The table lists the volume per atom and lattice parameter b of 9 crystals of space group Pm that contain oxygen, calculated with PET-MAD-S 1.6+D3(BJ) in UPET.

| crystal | volume per atom (Å³) | b (Å) |
|---|---|---|
| CdHg3O4 | 15.17 | 5.21 |
| SnPb3O4 | 18.89 | 4.59 |
| ZnSnO2 | 16.34 | 4.06 |
| K2TaNbO6 | 12.79 | 3.97 |
| TaNbO5 | 13.73 | 3.85 |
| Ta3NbO10 | 13.77 | 3.83 |
| TaSbO5 | 13.64 | 3.82 |
| HfMoO5 | 13.33 | 3.75 |
| TaVO5 | 12.34 | 3.63 |

As a tendency, the volume per atom is larger where the lattice parameter b is larger. An exception: K2TaNbO6 has a larger lattice parameter b than Ta3NbO10 (3.97 Å against 3.83 Å), and still its volume per atom of 12.79 Å³ is smaller than that of Ta3NbO10, 13.77 Å³. Averaged over the 5 crystals that contain tantalum, the lattice parameter b is 3.82 Å, against 4.40 Å for the others.